# Point defects in crystals that contain zinc, with calculated substitution energy, distance to the site's neighbours and gap between filled and empty levels

This entry gives substitution energy, distance to the site's neighbours and gap between filled and empty levels for 13 point defects in crystals that contain zinc. The values come from HSE06 calculations in the unnamed code.

```
crystal,crystal structure,defect,substitution energy (eV),mean distance to neighbours (Å),gap between filled and empty levels (eV)
KZn2BBr2O3,R32,"S-doped, cell of 36 atoms",2.91,1.86,4.77
ZnGeO3,R3c,"Cd-doped, cell of 40 atoms",1.30,2.11,3.56
ZnGa2O4,spinel,"As-doped, cell of 28 atoms",4.13,2.12,2.14
InGaZnO4,R3m,"Au-doped, cell of 28 atoms",5.34,2.21,1.53
Cu2ZnSnS4,I-4,"Fe-doped, cell of 32 atoms",0.20,2.36,1.41
Zn3N2,Ia-3,"P-doped, cell of 40 atoms",-0.10,2.37,0.83
ZrZnN2,P3m1,"P-doped, cell of 36 atoms",1.20,2.47,2.77
Zn2BiSbO6,R-3,"Se-doped, cell of 30 atoms",2.33,2.61,3.67
ZnAg2GeTe4,I-4,"Ga-doped, cell of 32 atoms",-0.30,2.63,0.00
ZnS,R3m,"Se-doped, cell of 30 atoms",4.05,2.64,2.29
HgZnTe2,I-42d,"Sb-doped, cell of 32 atoms",1.56,2.69,0.00
Cu2ZnSnSe4,I-4,"Y-doped, cell of 32 atoms",-2.29,2.71,0.00
ZnGeSb2,I-42d,"Te-doped, cell of 32 atoms",0.42,2.74,0.00
```

- The distance to the site's neighbours of Te-doped ZnGeSb2 is 2.74 Å, the largest here. The distance to the site's neighbours of S-doped KZn2BBr2O3 is 1.86 Å, the smallest here.
- There is a tendency here. Crystals with a larger distance to the site's neighbours usually have a smaller gap between filled and empty levels.
- An example that breaks the trend is Se-doped Zn2BiSbO6, whose distance to the site's neighbours of 2.61 Å is larger than the 2.12 Å of As-doped ZnGa2O4, but whose gap between filled and empty levels of 3.67 eV is larger than the 2.14 eV of As-doped ZnGa2O4.
- The distance to the site's neighbours is almost equal for Ga-doped ZnAg2GeTe4 (2.63 Å) and Se-doped ZnS (2.64 Å). The gap between filled and empty levels is not: 0.00 eV against 2.29 eV.

The defects are neutral. Their energies are for atoms exchanged with the pure elements.